## Calculated mean nearest-neighbour distance and density of crystals of space group Cm

The table below lists the calculated mean nearest-neighbour distance and density of 16 crystals of space group Cm, obtained with PET-OMat-S+D3(BJ) in UPET. Keep in mind that the mean atomic mass follows from the formula alone.

```
crystal        mean nearest-neighbour distance (Å)  mean atomic mass (u)  density (g/cm³)
GaAl3N4                                       1.90                 25.84              4.0
Ti3GeO8                                       1.91                 28.69              4.2
Al2Ga3N5                                      1.91                 33.32              5.0
YSc2Ga3N6                                     2.12                 39.34              5.9
Y2AlGaN4                                      1.99                 41.32              4.7
AlGa3S6                                       2.30                 42.85              3.8
AlGa5In2N8                                    1.96                 44.83              6.0
GaInO3                                        1.96                 46.51              6.2
Al2GaSe2S                                     2.40                 52.28              3.7
Ga3InS4                                       2.37                 56.53              4.2
GaInAsP                                       2.46                 72.61              5.0
Ga8TeSe6S                                     2.46                 74.45              5.0
GaInSe2                                       2.53                 85.62              5.3
W3MoSe4S4                                     2.45                 90.97              8.1
In6TeSe4S                                     2.68                 97.04              6.1
ZnCd2Hg3Te3S3                                 2.54                114.25              6.5
```

Mean nearest-neighbour distance and mean atomic mass tend to move together here, a larger mean nearest-neighbour distance mostly coming with a higher mean atomic mass. YSc2Ga3N6 runs against this trend. Its mean nearest-neighbour distance is larger than that of AlGa5In2N8 (2.12 Å against 1.96 Å), yet its mean atomic mass is lower (39.34 u against 44.83 u). The mean nearest-neighbour distance ranges from 1.90 Å for GaAl3N4 up to 2.68 Å for In6TeSe4S.

Not all of the crystals here need be makeable, and calculations of this kind cannot settle that. Some exist only on paper.